The table lists 15 single layers that contain selenium with their work function and density of states near the Fermi level, all calculated with PBEsol in GPAW 26.7.0. These values rest on structures relaxed earlier with PBE.

| crystal | work function (eV) | DOS within 0.2 eV of the Fermi level (states/eV per atom) |
|---|---|---|
| ZrSnSe4 | 5.9 | 0.21 |
| Nb3Se2S4 | 5.9 | 0.88 |
| Ta3Se2S4 | 5.8 | 0.76 |
| ScNb2InSe4S4 | 5.6 | 0.19 |
| NbMoSe4 | 5.6 | 0.62 |
| Mn2SeS2 | 5.5 | 0.48 |
| GaSbTeSe2 | 5.4 | 0.31 |
| TaWSe4 | 5.4 | 0.54 |
| ScNbTe2Se2 | 5.2 | 0.36 |
| Fe2SeS2 | 5.1 | 1.17 |
| MoSnTe2Se2 | 5.1 | 0.42 |
| HfTiTe2Se2 | 5.1 | 0.31 |
| ZrTaSe4 | 5.0 | 0.38 |
| Hf2TiTe3Se3 | 4.9 | 0.26 |
| Ti2SeS2 | 4.7 | 0.79 |

No crystal here has a density of states near the Fermi level above that of Fe2SeS2, which is 1.17 states/eV per atom, and none has one below that of ScNb2InSe4S4, which is 0.19 states/eV per atom. Knowing the density of states near the Fermi level of a crystal in this set says little about its work function. Split by whether they contain sulfur, the crystals give mean densities of states near the Fermi level of 0.71 states/eV per atom (the 6 that do) and 0.38 states/eV per atom (the rest).